### Band gap, mean nearest-neighbour distance and formation energy computed for crystals that contain beryllium

Here are 17 crystals that contain beryllium. For each I give the band gap, mean nearest-neighbour distance and formation energy as I calculated them at the PBEsol level with VASP.

| crystal | band gap (eV) | mean nearest-neighbour distance (Å) | formation energy (eV/atom) |
|---|---|---|---|
| Mg2Be9Ga (P-62m) | 0.000 | 2.2961 | 0.35 |
| ZnBe2 (C2/c) | 0.000 | 2.3577 | 0.13 |
| BeB12C2 (R-3m) | 0.000 | 1.6326 | −0.04 |
| CrBe2Co (Heusler) | 0.000 | 2.2913 | −0.05 |
| Be2SiSnAs4 (I-4) | 0.553 | 2.3065 | −0.17 |
| BeSiAs2 (I-42d) | 0.897 | 2.2746 | −0.20 |
| BeCd2HgTe4 (Pmm2) | 0.587 | 2.6278 | −0.28 |
| Zn2BeHgTe4 (I-42m) | 0.983 | 2.5926 | −0.29 |
| BeNiPt2 (P4/mmm) | 0.000 | 2.5252 | −0.36 |
| Zn4Be2Se3S3 (Cm) | 2.141 | 2.2377 | −0.78 |
| Mg2Be4PN3 (Cm) | 0.298 | 1.8643 | −0.80 |
| CrBeN2 (P6_3/mmc) | 0.494 | 1.9021 | −0.80 |
| La2BeAs2Te (P-6m2) | 1.111 | 2.5689 | −0.83 |
| Mg3Be3Cd2S8 (Cmm2) | 2.790 | 2.2750 | −1.03 |
| Be3B2O6 (P4_2/mnm) | 7.411 | 1.5412 | −2.45 |
| Mg3BeO4 (P3m1) | 3.910 | 1.8400 | −2.62 |
| Ba2BeO3 (Cmce) | 2.903 | 2.0186 | −2.72 |

I averaged the band gap separately: 4.741 eV for the 3 crystals that contain oxygen, and 0.704 eV for the rest. Where the band gap is larger, the formation energy is mostly lower. I'd point out Be2SiSnAs4 and BeNiPt2 as a counterexample. Be2SiSnAs4 has a band gap of 0.553 eV and BeNiPt2 one of 0.000 eV, while their formation energies are −0.17 eV/atom and −0.36 eV/atom, so the formation energy of Be2SiSnAs4 is higher. The same happens with BeSiAs2 and Mg2Be4PN3. The band gap is 0.897 eV for BeSiAs2 and 0.298 eV for Mg2Be4PN3, so the band gap of BeSiAs2 is larger, and still the formation energy of BeSiAs2 (−0.20 eV/atom) is higher than that of Mg2Be4PN3 (−0.80 eV/atom).

These results don't show which of the crystals can be made. Some of them exist only on paper.